# Calculated band gap, volume per atom and density for crystals that contain aluminium

Below you find the band gap, volume per atom and density of 8 crystals that contain aluminium. None of these values were measured. They were calculated with r2SCAN in VASP.

```
crystal	band gap (eV)	volume per atom (Å³)	density (g/cm³)
Al3NiCuRh (Amm2)	0.00	12.659	6.692
Ti2AlAuO6 (P4/mmm)	0.00	11.022	6.262
AlGa2Sb3 (Cc)	0.90	29.078	5.061
AlGa4In3Sb8 (Pm)	0.00	31.322	5.382
Zr3TaAl2C2 (P3m1)	0.00	16.482	6.707
HfAlNi (P-62m)	0.00	15.357	9.521
AlIn3P2N2 (Cmm2)	0.00	18.695	5.123
K2AlInTe4 (I-42m)	1.69	34.076	4.449
```

The density and the volume per atom tend to move in opposite directions. Where the density is higher, the volume per atom is usually smaller. A few crystals may not follow this. Take Zr3TaAl2C2 and Ti2AlAuO6 as a counterexample. Their density values are 6.707 g/cm³ and 6.262 g/cm³. Their volume per atom values are 16.482 Å³ and 11.022 Å³. So Zr3TaAl2C2 has the higher density, but its volume per atom is larger. The atoms of Zr3TaAl2C2 have a mean mass of 66.6 u. For Ti2AlAuO6, the mean mass is 41.6 u. This difference makes Zr3TaAl2C2 the denser crystal. It does so even though Zr3TaAl2C2 has the larger volume per atom. Density is simply mean atomic mass divided by volume per atom.